## Computed effective electron mass, band gap and effective hole mass in crystals of space group Cm

Using VASP with r2SCAN, I calculated the effective electron mass, band gap and effective hole mass of 6 crystals of space group Cm, as listed below. All structures had been relaxed with PBEsol first, and the calculations here were done on those.

| crystal | electron mass (mₑ) | band gap (eV) | hole mass (mₑ) |
|---|---|---|---|
| MgZn5O6 | 0.2 | 1.60 | 0.707 |
| Si3PbC4 | 0.5 | 1.82 | 0.615 |
| Mg2ZnCdTe4 | 0.2 | 1.98 | 0.441 |
| Zn5Se2S3 | 0.2 | 2.16 | 0.395 |
| ZrSnPb2O6 | 0.3 | 3.03 | 0.684 |
| CaMg2CdS4 | 0.3 | 3.11 | 1.629 |

Of all the crystals in the table, CaMg2CdS4 came out with the largest band gap, 3.11 eV, while MgZn5O6 came out with the smallest band gap, 1.60 eV. The effective electron mass did not follow the band gap in any clear way here. The 3 crystals that contain zinc had a mean band gap of 1.91 eV, against 2.65 eV for the rest.